This table gives calculated maximum zone-centre phonon frequency without LO shift, volume per atom and minimum optical phonon frequency for 13 crystals that contain hafnium. All values come from PBEsol calculations that we run in the unnamed code.

<table>
<tr><th>crystal</th><th>structure</th><th>max. phonon at Γ, no LO shift (cm⁻¹)</th><th>volume per atom (Å³)</th><th>min. optical phonon at Γ (cm⁻¹)</th></tr>
<tr><td>Hf6C5</td><td>C2/m</td><td>675.42</td><td>13.356</td><td>136.10</td></tr>
<tr><td>HfNbMoC</td><td>P-6m2</td><td>640.84</td><td>15.161</td><td>-40.12</td></tr>
<tr><td>Ba3HfTi2O9</td><td>Cmm2</td><td>755.94</td><td>13.281</td><td>89.54</td></tr>
<tr><td>SrHfO3</td><td>R-3</td><td>654.36</td><td>14.563</td><td>113.93</td></tr>
<tr><td>HfSi3O8</td><td>C2/m</td><td>876.53</td><td>8.915</td><td>-32.24</td></tr>
<tr><td>HfMnIrGe</td><td>F-43m</td><td>228.64</td><td>14.396</td><td>171.03</td></tr>
<tr><td>HfGeSe4</td><td>I4_1/a</td><td>248.18</td><td>22.273</td><td>50.90</td></tr>
<tr><td>HfMoN</td><td>P3m1</td><td>571.76</td><td>13.452</td><td>138.48</td></tr>
<tr><td>HfNbWC3</td><td>P3m1</td><td>647.69</td><td>11.073</td><td>101.66</td></tr>
<tr><td>Zr3HfS8</td><td>Pmmm</td><td>336.92</td><td>19.668</td><td>-328.82</td></tr>
<tr><td>HfWN</td><td>P3m1</td><td>577.10</td><td>13.393</td><td>115.10</td></tr>
<tr><td>HfSi5C6</td><td>P3m1</td><td>899.51</td><td>11.149</td><td>-25.67</td></tr>
<tr><td>HfO2</td><td>P4_2/mnm</td><td>787.25</td><td>12.481</td><td>92.09</td></tr>
</table>

The volume per atom and the maximum zone-centre phonon frequency without LO shift mostly move in opposite directions: a larger volume per atom usually comes with a lower maximum zone-centre phonon frequency without LO shift. The trend breaks for Ba3HfTi2O9 and HfNbWC3. Although the volume per atom of Ba3HfTi2O9 is larger (13.281 Å³, compared with 11.073 Å³ for HfNbWC3), the maximum zone-centre phonon frequency without LO shift of Ba3HfTi2O9 is higher (755.94 cm⁻¹, compared with 647.69 cm⁻¹).

Likewise, SrHfO3 does not follow the tendency when we compare it with HfWN. Its volume per atom is larger, 14.563 Å³ against 13.393 Å³, but its maximum zone-centre phonon frequency without LO shift is higher, 654.36 cm⁻¹ against 577.10 cm⁻¹. With a volume per atom of 14.563 Å³ for SrHfO3 and 14.396 Å³ for HfMnIrGe, the two crystals are almost equal in this respect, yet the maximum zone-centre phonon frequency without LO shift is 654.36 cm⁻¹ for SrHfO3 and 228.64 cm⁻¹ for HfMnIrGe. HfGeSe4 has the largest volume per atom in the table (22.273 Å³), and HfSi3O8 has the smallest volume per atom (8.915 Å³).

When the table gives a negative phonon frequency, we read it as an imaginary frequency. It indicates that the crystal is not stable in the structure we use here.